### Lattice parameter a and density of crystals of the Cu3Au type

This report covers 9 crystals of the Cu3Au type. Their lattice parameter a and density were obtained from PBEsol calculations carried out with VASP.

| crystal | a (Å) | density (g/cm³) |
|---|---|---|
| Pt3Mo | 3.915 | 18.9 |
| Cd3Ir | 4.109 | 12.7 |
| MnNi3 | 3.505 | 8.9 |
| InSb3 | 4.726 | 7.6 |
| In3Sb | 4.745 | 7.2 |
| In3Se | 4.673 | 6.9 |
| Ga3Se | 4.305 | 6.0 |
| Ca3Pb | 4.997 | 4.4 |
| CsK3 | 6.843 | 1.3 |

If you compare two crystals from the table, the one with the higher density usually has the smaller lattice parameter a. The tendency does not hold for InSb3 and Ga3Se. The density of InSb3 is higher, 7.6 g/cm³ compared with 6.0 g/cm³, but its lattice parameter a, 4.726 Å, is larger than that of Ga3Se, 4.305 Å. Sorted from the largest lattice parameter a to the smallest lattice parameter a, the list starts with CsK3 at 6.843 Å and ends with MnNi3 at 3.505 Å.